# Computed Young's moduli across crystals of space group R3m

This brief covers 7 crystals of space group R3m. Their Young's moduli were calculated with PET-OMAD-S, run in UPET. Unlike the other columns, the mean atomic mass comes from the formula alone.

| crystal | mean atomic mass (u) | Young's modulus (GPa) |
|---|---|---|
| AlGa4P4N | 44.4 | 117 |
| Rb2IBrO6 | 47.4 | 34 |
| Al2SbP | 51.7 | 79 |
| Hf3VC2N2 | 79.8 | 401 |
| CsLaAsCl | 95.5 | 34 |
| MgHgTeSe | 107.9 | 29 |
| SiSn3Pb6 | 162.7 | 33 |

Where the mean atomic mass is higher, the Young's modulus is mostly lower. For Hf3VC2N2 and Rb2IBrO6 the order is different: Hf3VC2N2 has the higher mean atomic mass (79.8 u versus 47.4 u), while its Young's modulus (401 GPa) is higher than that of Rb2IBrO6 (34 GPa). Hf3VC2N2 has the highest Young's modulus (401 GPa), while MgHgTeSe has the lowest Young's modulus (29 GPa).